This entry records the minimum direct gaps of 11 crystals that contain lead. The values came from HSE06 calculations run in PySCF. Structures used here came from an earlier relaxation with PBE. The column for mean atomic mass came from the chemical formula alone, not from any calculation.

| crystal | minimum direct gap (eV) | mean atomic mass (u) |
|---|---|---|
| Hg2Pb2Te3Se (Cm) | 1.12 | 160 |
| Pb4TeSeS2 (P2/m) | 0.61 | 137 |
| SnPbTe2 (R-3m) | 0.74 | 145 |
| Sn2Pb2SeS3 (R3m) | 0.41 | 103 |
| Pb2SbBr (P3m1) | 0.83 | 154 |
| SnPbO3 (cubic perovskite) | 3.21 | 75 |
| PbS (rock salt) | 0.88 | 120 |
| BaPbTeSe (R3m) | 1.99 | 138 |
| Pb2SbI (P3m1) | 0.75 | 166 |
| CsPbBr3 (cubic perovskite) | 2.33 | 116 |
| Pb2SbCl (P3m1) | 0.88 | 143 |

At the top of the range for minimum direct gap stood SnPbO3 with 3.21 eV, and at the bottom stood Sn2Pb2SeS3 with 0.41 eV. In this table, knowing the mean atomic mass of a crystal said little about its minimum direct gap.

Pb4TeSeS2 and BaPbTeSe had nearly the same mean atomic mass (137 u and 138 u) but clearly different values of minimum direct gap (0.61 eV and 1.99 eV). Down the group, step by step, the minimum direct gap went down without exception: Pb2SbCl 0.88 eV, Pb2SbBr 0.83 eV, Pb2SbI 0.75 eV.